**Table of distance to the site's neighbours, maximum gap near the Fermi level and change in volume per atom for point defects in crystals that contain lithium**

We calculated the distance to the site's neighbours, maximum gap near the Fermi level and change in volume per atom of 6 point defects in crystals that contain lithium with LAK, using VASP 6.6.1, and list them in the following table.

```
crystal     crystal structure                      defect  mean distance to neighbours (Å)  max. gap near the Fermi level (eV)  change in volume (%)
LiNbO2               P6_3/mmc                      25% Se                            2.646                                0.83                20.156
Li4PbSe2I2             P4/mmm                       25% S                            2.621                                1.04                -7.893
Li2ZrTeO6                  R3                      25% Pb                            2.475                                1.49                11.438
NaLiNb2O6                  R3  Mg-doped, cell of 40 atoms                            2.126                                3.55                 0.082
LiTaO3                    R3c                    12.5% Hf                            2.074                                4.46                 0.986
Li2PtH4                I4/mmm  Ag-doped, cell of 28 atoms                            1.748                                1.23                 1.000
```

Crystals with a larger maximum gap near the Fermi level tend to have a smaller distance to the site's neighbours. Mg-doped NaLiNb2O6 runs against this trend: its maximum gap near the Fermi level is larger than that of Ag-doped Li2PtH4 (3.55 eV against 1.23 eV), yet its distance to the site's neighbours is larger (2.126 Å against 1.748 Å). Of all entries, LiTaO3 with 12.5% Hf has the largest maximum gap near the Fermi level, at 4.46 eV, and LiNbO2 with 25% Se the smallest maximum gap near the Fermi level, at 0.83 eV.